Crystals of space group P6_222: shear modulus, bulk modulus, lattice parameter c and Debye temperature

Here we give the shear modulus, bulk modulus, lattice parameter c and Debye temperature of 6 crystals of space group P6_222. The values come from PBE calculations in the unnamed plane-wave code.

```json
[
  {"crystal": "VSi2", "shear modulus (GPa)": 148, "bulk modulus (GPa)": 174.77, "c (Å)": 6.3633, "elastic Debye temperature (K)": 793},
  {"crystal": "NbSi2", "shear modulus (GPa)": 141, "bulk modulus (GPa)": 175.23, "c (Å)": 6.6113, "elastic Debye temperature (K)": 672},
  {"crystal": "NbGe2", "shear modulus (GPa)": 107, "bulk modulus (GPa)": 143.17, "c (Å)": 6.8323, "elastic Debye temperature (K)": 473},
  {"crystal": "NbPb2", "shear modulus (GPa)": 44, "bulk modulus (GPa)": 84.21, "c (Å)": 7.6880, "elastic Debye temperature (K)": 223},
  {"crystal": "MoPb2", "shear modulus (GPa)": 37, "bulk modulus (GPa)": 88.26, "c (Å)": 7.6220, "elastic Debye temperature (K)": 204},
  {"crystal": "ZnTe", "shear modulus (GPa)": 26, "bulk modulus (GPa)": 47.27, "c (Å)": 9.7629, "elastic Debye temperature (K)": 229}
]
```

- The shear modulus and the Debye temperature tend to rise together. A higher shear modulus usually comes with a higher Debye temperature.
- Compare NbPb2 and ZnTe: shear modulus 44 GPa and 26 GPa, Debye temperature 223 K and 229 K. Here the crystal with the higher shear modulus has the lower Debye temperature, against the trend.
- VSi2 has the highest Debye temperature in the table, 793 K. MoPb2 has the lowest, 204 K.